**How crystals of space group C2/m compare in formation energy, maximum atomic spin moment and density**

Here we compare 8 crystals of space group C2/m by their formation energy, maximum atomic spin moment and density. Every value comes from a PBEsol calculation in VASP 6.6.1.

```
crystal     formation energy (eV/atom)  max. spin moment of an atom (μB)  density (g/cm³)
CrAu4                             0.04                             3.449           16.971
Mn2ZnNi4Ge                       -0.22                             3.210            8.681
TiFe2                            -0.07                             1.380            7.360
Zr4Cr3N7                         -1.30                             2.586            6.927
Mn3Cd3O8                         -1.45                             3.596            6.250
Fe2SO                            -0.54                             3.029            5.819
Li3VCo2O6                        -1.83                             1.499            4.842
Li2FeO3                          -1.81                             1.681            4.091
```

The formation energy ranges from -1.83 eV/atom for Li3VCo2O6 up to 0.04 eV/atom for CrAu4. Where the formation energy is higher, the density tends to be higher too. Compare TiFe2 with Mn2ZnNi4Ge. The formation energy is higher for TiFe2, -0.07 eV/atom against -0.22 eV/atom, and still the density of TiFe2 is lower: 7.360 g/cm³ against 8.681 g/cm³. The 4 crystals that contain oxygen have a mean formation energy of -1.41 eV/atom, while the others average -0.39 eV/atom.